We ran SevenNet-l3i5 calculations in SevenNet 0.13.0 on 20 crystals that contain phosphorus and collected their formation energy, density and mean nearest-neighbour distance in the table below. The mean atomic mass column is taken from the formula, not from any of the runs.

```
crystal        structure  mean atomic mass (u)  formation energy (eV/atom)  density (g/cm³)  mean nearest-neighbour distance (Å)
GaPN2O                Cm                 28.94                      -0.850              4.0                                1.659
AlGaB2P4            Pmm2                 30.28                       0.225              3.0                                2.176
GaBP2              P-4m2                 35.62                      -0.270              3.9                                2.065
Al3As2P           Cmc2_1                 43.63                      -0.546              3.2                                2.411
Al4As3P             Amm2                 45.46                      -0.539              3.3                                2.431
MnNiP              P-62m                 48.20                      -0.594              7.0                                2.259
YNi2P2            I4/mmm                 53.65                      -1.037              6.3                                2.413
Nb2PC           P6_3/mmc                 57.20                      -0.798              6.9                                2.326
NbCrP               Pnma                 58.63                      -0.761              7.1                                2.423
Mn2Co4WMoP4           Pm                 62.44                      -0.615              8.8                                2.272
In8PN7                Cm                 65.47                       0.080              6.3                                2.206
CuRhP              P-62m                 65.81                      -0.288              8.6                                2.295
Zn3Sn2PbP6         P-4m2                 68.88                      -0.140              4.8                                2.451
Cd4SiGe3As4P4         P1                 69.95                      -0.125              4.8                                2.422
CaPd2AsP            P4mm                 71.76                      -0.791              6.5                                2.531
AlIn3As2P2          Fmm2                 72.90                      -0.329              4.6                                2.499
Cd3P2              Pn-3m                 79.84                       0.121              5.4                                2.715
AlIn5As4P2          Pmm2                 80.23                      -0.290              4.8                                2.561
GaIn4As4P            R3m                 85.97                      -0.246              5.1                                2.583
In3BiAs3P           Amm2                101.15                      -0.071              5.5                                2.681
```

- The mean nearest-neighbour distance ranges from 1.659 Å for GaPN2O up to 2.715 Å for Cd3P2.
- Where the mean nearest-neighbour distance is larger, the mean atomic mass is usually higher too.
- For Al4As3P and In8PN7 the rule breaks down. The mean nearest-neighbour distance is 2.431 Å for Al4As3P and 2.206 Å for In8PN7, while the mean atomic mass is 45.46 u for Al4As3P and 65.47 u for In8PN7, so the mean atomic mass of Al4As3P is lower.
- The mean nearest-neighbour distance barely differs between AlGaB2P4 (2.176 Å) and In8PN7 (2.206 Å). The mean atomic mass does: 30.28 u against 65.47 u.

Calculations of this kind do not tell us whether all of these crystals can be made, and some of them exist only on paper.